Table of crystals that contain tantalum with elastic constant C44, transverse speed of sound and elastic constant C11

Below are 9 crystals that contain tantalum with their elastic constant C44, transverse speed of sound and elastic constant C11. All values are calculated: SevenNet-l3i5, run in SevenNet 0.13.0.

| crystal | structure | C44 (GPa) | transverse speed of sound (km/s) | C11 (GPa) |
|---|---|---|---|---|
| TaWMo2 | F-43m | 44.56 | 1.84 | 354 |
| TaNb2Ru2W | P4mm | 47.60 | 1.51 | 215 |
| TaCo2Ru | P4/mmm | 59.61 | 1.91 | 316 |
| Ta3Si | Pm-3n | 75.15 | 2.56 | 376 |
| SrTaNO2 | P4mm | 82.85 | 3.14 | 328 |
| TaWGe | I4mm | 96.29 | 2.06 | 281 |
| TaC | rock salt | 113.09 | 3.32 | 661 |
| HfTaC2 | P4/mmm | 142.76 | 3.56 | 505 |
| Hf2TaNb2C5 | R3m | 186.31 | 3.87 | 482 |

A higher transverse speed of sound tends to go with a higher elastic constant C44, though not in every case. TaWMo2 and TaNb2Ru2W go against this. TaWMo2 has the higher transverse speed of sound (1.84 km/s against 1.51 km/s), yet its elastic constant C44 is lower: 44.56 GPa against 47.60 GPa.